The elastic constant C44, minimum direct gap, elastic constant C12 and Young's modulus of crystals that contain nitrogen from calculation

The table that follows gives calculated values of elastic constant C44, minimum direct gap, elastic constant C12 and Young's modulus for 18 crystals that contain nitrogen. All calculations were run in Quantum ESPRESSO with PBEsol.

| crystal | structure | C44 (GPa) | minimum direct gap (eV) | C12 (GPa) | Young's modulus (GPa) |
|---|---|---|---|---|---|
| ZrSiGe4N8 | R3m | 99 | 1.84 | 153 | 292.9 |
| HfSi5N8 | R-3m | 179 | 1.83 | 143 | 460.8 |
| Ga3InN4 | P-43m | 125 | 0.98 | 140 | 223.7 |
| AlN | wurtzite | 111 | 4.08 | 137 | 299.0 |
| Sc2Al3InN6 | P-3m1 | 136 | 1.91 | 129 | 372.7 |
| Zr3Si3N8 | R3 | 67 | 2.42 | 118 | 188.1 |
| YSc2InN4 | I-4m2 | 135 | 0.69 | 109 | 309.0 |
| Y2InN3 | P-3m1 | 81 | 1.92 | 106 | 241.0 |
| ZrNF | half-Heusler | 36 | 3.76 | 102 | 192.0 |
| NaTaN2 | R-3m | 54 | 1.89 | 84 | 246.9 |
| YScN2 | P-4m2 | 57 | 1.94 | 83 | 97.4 |
| GaBPN | P3m1 | 85 | 0.45 | 80 | 289.1 |
| YAlN2 | P4/mmm | 147 | 0.48 | 77 | 335.0 |
| NaSbN2 | R-3m | 42 | 1.92 | 72 | 181.0 |
| SnNF | half-Heusler | 48 | 0.38 | 52 | 205.1 |
| Ga3BP2N2 | P-4m2 | 119 | 0.21 | 46 | 227.9 |
| Ca2BrN | R-3m | 33 | 2.32 | 37 | 97.2 |
| Ca3SbN | Pm-3m | 53 | 0.33 | 26 | 124.6 |

At the upper end of the Young's modulus values stands HfSi5N8 with 460.8 GPa. The lower end is held by Ca2BrN, with 97.2 GPa. Broadly speaking, elastic constant C44 and Young's modulus move together: the crystals whose elastic constant C44 is higher mostly show a higher Young's modulus.

A comparison of Ga3InN4 with GaBPN runs the other way. With 125 GPa against 85 GPa, the elastic constant C44 of Ga3InN4 is higher, while its Young's modulus, 223.7 GPa against 289.1 GPa, is lower. Splitting the table, one finds a mean Young's modulus of 335.6 GPa among the 3 crystals that contain aluminium and of 225.1 GPa among the others.